# Calculated band gaps of crystals of space group I4_1/a

For 7 crystals of space group I4_1/a, the band gaps given here were calculated with HSE06@PBE, using GPAW 26.7.0. The calculations start from structures that had been relaxed beforehand with PBEsol. The mean atomic mass is included for comparison. It follows from the formula and was not calculated.

```json
[
  {"crystal": "CaSO4", "mean atomic mass (u)": 22.69, "band gap (eV)": 8.30},
  {"crystal": "NaIO4", "mean atomic mass (u)": 35.65, "band gap (eV)": 3.93},
  {"crystal": "NaReO4", "mean atomic mass (u)": 45.53, "band gap (eV)": 5.16},
  {"crystal": "LaNbO4", "mean atomic mass (u)": 49.30, "band gap (eV)": 6.16},
  {"crystal": "BaMoO4", "mean atomic mass (u)": 49.55, "band gap (eV)": 5.85},
  {"crystal": "ZrHfS4", "mean atomic mass (u)": 66.33, "band gap (eV)": 2.02},
  {"crystal": "WPbSe4", "mean atomic mass (u)": 117.82, "band gap (eV)": 0.84}
]
```

The band gap and the mean atomic mass tend to move in opposite directions: a larger band gap usually comes with a lower mean atomic mass. For LaNbO4 (band gap 6.16 eV, mean atomic mass 49.30 u) and NaIO4 (band gap 3.93 eV, mean atomic mass 35.65 u), the tendency fails: the larger band gap belongs to LaNbO4, yet its mean atomic mass is higher. The band gap is largest for CaSO4 and smallest for WPbSe4, with values of 8.30 eV and 0.84 eV.